### Computed band gap and electron affinity of films with (100) faces

The following table gives the band gap and electron affinity of 11 films with (100) faces. The values are results of HSE06 calculations carried out in VASP. The structures used here come from an earlier relaxation carried out with PBEsol.

```
crystal         crystal structure             film  band gap (eV)  electron affinity (eV)
GaPO4(100)                    I-4            7.4 Å           5.02                    4.80
Mg4CdS5(100)                I-4m2            8.1 Å           3.69                    3.13
LiGaO2(100)                Pna2_1           13.5 Å           3.61                    3.18
CuAgS(100)                   Cmcm            7.8 Å           2.52                    3.79
Al3AsP2(100)                 Imm2            7.8 Å           2.03                    4.12
Al5Sb3As2(100)              I-4m2            4.2 Å           1.98                    3.56
Pb3TeSeS(100)                I4mm            4.4 Å           1.93                    3.26
SiGe5(100)                   Imm2  8.0 Å, H-capped           1.91                    3.00
Si3GeSn2(100)                Imm2  8.2 Å, H-capped           1.57                    3.31
AlGa4As5(100)                 I-4           18.0 Å           1.35                    3.40
Ga3SbAs2(100)               I-4m2            6.2 Å           0.35                    4.63
```

No clear relation between the band gap and the electron affinity appears in this table.